### Crystals of space group P2_13 that contain selenium and their transverse speed of sound and lattice parameter a

This table covers 6 crystals of space group P2_13 that contain selenium. Their transverse speed of sound and lattice parameter a were calculated with PBEsol using VASP.

| crystal | transverse speed of sound (km/s) | a (Å) |
|---|---|---|
| IrAsSe | 3.1 | 5.94 |
| IrSbSe | 2.8 | 6.19 |
| PdAsSe | 2.3 | 6.08 |
| NiBiSe | 2.2 | 6.15 |
| PdBiSe | 1.8 | 6.43 |
| PtBiSe | 1.7 | 6.45 |

A higher transverse speed of sound goes, on the whole, with a smaller lattice parameter a. IrSbSe runs against this tendency: its transverse speed of sound of 2.8 km/s is higher than that of PdAsSe (2.3 km/s), yet its lattice parameter a, 6.19 Å, is larger than the 6.08 Å of PdAsSe.

Replacing one element by the next in its group raises the lattice parameter a at each step: NiBiSe 6.15 Å, PdBiSe 6.43 Å, PtBiSe 6.45 Å. Split by whether they contain bismuth, the crystals give mean lattice parameters a of 6.34 Å for the 3 that do and 6.07 Å for the others. Of the crystals listed, PtBiSe has the largest lattice parameter a, 6.45 Å, and IrAsSe the smallest, 5.94 Å.